The 11 crystals of three elements in the table below are compared by their volume per atom and density, which were computed with UPET 0.3.1 at the PET-OMat-S level. The mean atomic mass is included for comparison, and it is obtained from the chemical formula rather than from the calculations.

```
crystal,structure,volume per atom (Å³),mean atomic mass (u),density (g/cm³)
Mg3CdF8,Cmmm,12.5,28.11,3.733
Ag3AsS4,Pmn2_1,23.2,65.85,4.707
LiScTe2,R-3m,26.2,76.77,4.870
InB5As6,Pm,16.2,51.53,5.295
Ti2SiGe3,Cm,17.8,56.95,5.306
Ga4In3Sb7,R3m,32.8,105.41,5.330
TiNbO4,P-4m2,10.6,34.13,5.369
Zn5NiO6,P3m1,12.4,40.13,5.390
Sc2InN3,P2_1/m,12.0,41.13,5.681
Ti5Nb2N7,C2/m,10.0,37.37,6.187
Hf3TiMo8,P-4m2,17.8,112.58,10.511
```

At 32.8 Å³, the volume per atom of Ga4In3Sb7 is the largest in the table, whereas Ti5Nb2N7 has the smallest volume per atom, with 10.0 Å³. There is a tendency in the table for a higher mean atomic mass to go together with a larger volume per atom, even if not every crystal fits it. When Sc2InN3 and Mg3CdF8 are compared, the tendency is reversed: Sc2InN3 has the higher mean atomic mass, 41.13 u against 28.11 u, yet its volume per atom is smaller, 12.0 Å³ against 12.5 Å³.